**Volume per atom, net spin moment per atom and formation energy of crystals of space group I4/mmm that contain indium**

We calculated the volume per atom, net spin moment per atom and formation energy of 10 crystals of space group I4/mmm that contain indium with PBE, using VASP 6.6.1. The results are listed below. The column for mean atomic mass comes from the formula, not from the calculations.

| crystal | volume per atom (Å³) | net moment per atom (μB) | mean atomic mass (u) | formation energy (eV/atom) |
|---|---|---|---|---|
| YIn8Ni4 | 19.05 | 0.0 | 95.56 | -0.157 |
| In2Co | 19.19 | 0.2 | 96.19 | 0.202 |
| Zr6In16Fe7 | 19.90 | 0.1 | 95.70 | 0.024 |
| ZrMn4In8 | 20.19 | 0.9 | 94.58 | 0.130 |
| Sr2Ga6In4Ni | 22.70 | 0.0 | 85.50 | -0.325 |
| LaIn7Co2 | 23.01 | 0.1 | 106.05 | -0.147 |
| Lu12In2Fe3 | 24.64 | 0.0 | 146.87 | -0.208 |
| Lu12In3Ni2 | 25.59 | 0.0 | 150.68 | -0.318 |
| Lu12V3In2 | 25.90 | 0.1 | 146.01 | -0.013 |
| SrMnIn2 | 27.67 | 1.0 | 93.05 | 0.019 |

There is a tendency for the net spin moment per atom to be larger when the formation energy is higher. In2Co and SrMnIn2 go against this tendency. In2Co has the higher formation energy (0.202 eV/atom against 0.019 eV/atom), yet its net spin moment per atom is smaller: 0.2 μB against 1.0 μB. The mean formation energy is -0.267 eV/atom among the 3 crystals that contain nickel and 0.001 eV/atom among the rest.